## Results for crystals of space group P3m1: effective hole mass and minimum direct gap

For 18 crystals of space group P3m1, the effective hole mass and minimum direct gap given here were obtained from calculations with LAK, performed in VASP. The atomic positions and cell shapes were taken from earlier relaxations carried out with PBEsol. The mean atomic mass given in the table is not a result of the calculations. It follows directly from the chemical formula.

```
crystal     hole mass (mₑ)  mean atomic mass (u)  minimum direct gap (eV)
SiGe2                0.141                    58                      1.1
GaIn7N8              0.201                    62                      0.5
Cd5HgTe6             0.203                   127                      0.8
Cd5HgTeSe5           0.270                   107                      0.3
Zn6TeS5              0.333                    57                      1.0
Cd6TeS5              0.334                    80                      0.3
MgZn3TeS3            0.342                    56                      1.1
MgGePN               0.397                    35                      2.7
Cd5HgSeS5            0.429                    83                      1.2
MgCd5SeS5            0.525                    69                      1.9
ScAlGaN3             0.736                    31                      2.7
Al2GaInN4            0.775                    37                      2.0
Al7GaN8              0.810                    23                      4.5
YAl4InN6             0.864                    33                      2.3
Al7BN8               0.882                    19                      4.8
ScBN2                1.050                    21                      2.5
CaZn3O4              1.200                    38                      1.7
Sc2AlGaN4            3.528                    30                      3.6
```

The table shows a tendency for the minimum direct gap to decrease as the mean atomic mass increases, such that crystals with a higher mean atomic mass mostly have a smaller minimum direct gap. A counterexample is provided by MgCd5SeS5 and MgZn3TeS3. With a mean atomic mass of 69 u, MgCd5SeS5 exceeds the 56 u of MgZn3TeS3 in this respect, yet its minimum direct gap is larger: 1.9 eV, as opposed to 1.1 eV for MgZn3TeS3. In the comparison of Cd5HgSeS5 with GaIn7N8, the expected relation is again not observed: Cd5HgSeS5 shows the higher mean atomic mass (83 u versus 62 u), and yet its minimum direct gap of 1.2 eV is larger than the value of 0.5 eV for GaIn7N8. It should be recognized that such calculations cannot determine whether every crystal listed can actually be prepared. Several are known only from theory.